This table reports the band gap, volume per atom and density of 10 crystals of space group R3m, calculated with rSCAN using GPAW 26.7.0. No calculation is involved in the mean atomic mass, which follows from the composition given by the formula.

```json
[
  {"crystal": "AlAuN2", "band gap (eV)": 0.00, "volume per atom (Å³)": 12.48, "mean atomic mass (u)": 63, "density (g/cm³)": 8.4},
  {"crystal": "V2GeC", "band gap (eV)": 0.00, "volume per atom (Å³)": 11.70, "mean atomic mass (u)": 47, "density (g/cm³)": 6.6},
  {"crystal": "CdHgTeSe", "band gap (eV)": 0.00, "volume per atom (Å³)": 32.20, "mean atomic mass (u)": 130, "density (g/cm³)": 6.7},
  {"crystal": "GaSbAs2", "band gap (eV)": 0.00, "volume per atom (Å³)": 29.86, "mean atomic mass (u)": 85, "density (g/cm³)": 4.7},
  {"crystal": "B2SbAs", "band gap (eV)": 0.87, "volume per atom (Å³)": 15.83, "mean atomic mass (u)": 55, "density (g/cm³)": 5.7},
  {"crystal": "AgAsO3", "band gap (eV)": 0.87, "volume per atom (Å³)": 14.35, "mean atomic mass (u)": 46, "density (g/cm³)": 5.3},
  {"crystal": "Ga2AsP", "band gap (eV)": 1.41, "volume per atom (Å³)": 21.70, "mean atomic mass (u)": 61, "density (g/cm³)": 4.7},
  {"crystal": "AgPO3", "band gap (eV)": 1.75, "volume per atom (Å³)": 13.78, "mean atomic mass (u)": 37, "density (g/cm³)": 4.5},
  {"crystal": "AgNO3", "band gap (eV)": 2.03, "volume per atom (Å³)": 12.10, "mean atomic mass (u)": 34, "density (g/cm³)": 4.7},
  {"crystal": "ScBN2", "band gap (eV)": 2.92, "volume per atom (Å³)": 9.91, "mean atomic mass (u)": 21, "density (g/cm³)": 3.5}
]
```

Each step down the group in AgNO3 2.03 eV, AgPO3 1.75 eV, AgAsO3 0.87 eV is accompanied by a decrease in the band gap. Crystals with a larger band gap tend to have a lower mean atomic mass. An exception is Ga2AsP: its band gap (1.41 eV) is larger than that of V2GeC (0.00 eV), yet its mean atomic mass, 61 u, is higher than that of V2GeC (47 u). The 3 crystals that contain nitrogen have a mean band gap of 1.65 eV, compared with 0.70 eV for the rest.